**Calculated surface energy, mean nearest-neighbour distance and band gap of films that contain tellurium**

The table lists the surface energy, mean nearest-neighbour distance and band gap of 16 films that contain tellurium, as calculated at the PBEsol level with VASP.

```
crystal	crystal structure	film	surface energy (J/m²)	mean nearest-neighbour distance (Å)	band gap (eV)
Zn5TeS4(100)	I-4m2	5.9 Å	0.48	2.31	1.283
NiTeSe(11-20)	P3m1	5.5 Å	0.77	2.36	0.000
PtTeSe(11-20)	P3m1	9.9 Å	0.95	2.50	0.000
IrTe2(010)	C2/m	6.0 Å	1.10	2.55	0.000
PdTeSe(11-20)	P3m1	7.8 Å	0.83	2.55	0.000
PdPtTe4(010)	C2/m	8.1 Å	0.82	2.62	0.000
ZnNiTe2(10-10)	P-3m1	7.3 Å	0.37	2.63	0.000
MgZnTe2(11-20)	P3m1	6.6 Å	0.32	2.63	2.197
Sc2Ge2Te3Se2(010)	Cm	5.7 Å	0.21	2.66	1.087
Zn2CdHg3Te6(010)	Cm	6.7 Å	0.20	2.66	1.602
MgTe(10-10)	P6_3mc	3.9 Å	0.31	2.71	2.815
MgCd2Te3(010)	Imm2	6.9 Å	0.30	2.76	1.799
CdTe(110)	zinc blende	9.1 Å	0.27	2.77	1.428
ZrTe(11-20)	NiAs type	5.5 Å	1.06	2.82	0.000
Pb5Te2S3(11-20)	R-3m	6.5 Å	0.55	2.85	0.000
LiSbTe2(10-10)	P-3m1	11.1 Å	0.38	2.89	0.744
```

Crystals with a higher surface energy tend to have a smaller band gap. MgZnTe2(11-20) goes against this: its surface energy is higher than that of Sc2Ge2Te3Se2(010) (0.32 J/m² against 0.21 J/m²), yet its band gap is larger (2.197 eV against 1.087 eV).

The surface energy ranges from 0.20 J/m² for Zn2CdHg3Te6(010) to 1.10 J/m² for IrTe2(010). Averaged over the 3 crystals that contain cadmium, the surface energy is 0.26 J/m². For the remaining crystals, the average is 0.63 J/m².